# Table of distance to the site's neighbours and change in volume per atom for point defects in crystals that contain oxygen

The distance to the site's neighbours and change in volume per atom given here for 11 point defects in crystals that contain oxygen came from PBEsol calculations run in the unnamed plane-wave code.

```
crystal    crystal structure                      defect  mean distance to neighbours (Å)  change in volume (%)
LaAsO4                I4_1/a  Ge-doped, cell of 24 atoms                           1.7742                  0.57
Nb2O5                   C2/c                     12.5% V                           1.9209                 −1.71
WO3                   P6/mmm                    11.1% Ti                           1.9257                  0.38
MgZnSiO4                Imma  Al-doped, cell of 56 atoms                           1.9435                  0.25
TiO2                    Pbcn                    12.5% Ga                           1.9898                  0.40
HfO2                P4_2/nmc   W-doped, cell of 48 atoms                           2.0208                 −0.75
Sc2AlGaO6                 Cm   N-doped, cell of 40 atoms                           2.0543                  0.62
BaAl2O4               P6_322                      25% Pb                           2.1873                  8.39
HfSiO4                  Cmmm                     12.5% P                           2.2081                 18.74
Mg2ZnO3                P-3m1  Cd-doped, cell of 36 atoms                           2.2134                  2.14
ZrO2                  P2_1/c                    12.5% Lu                           2.2319                  1.59
```

Of all entries, ZrO2 with 12.5% Lu had the largest distance to the site's neighbours, at 2.2319 Å, and Ge-doped LaAsO4 the smallest, at 1.7742 Å. Where the change in volume per atom was larger, the distance to the site's neighbours was mostly larger too. Not every pair followed it. Ge-doped LaAsO4 had a larger change in volume per atom than W-doped HfO2 (0.57 % against −0.75 %), but a distance to the site's neighbours of 1.7742 Å, which was smaller than the 2.0208 Å of W-doped HfO2.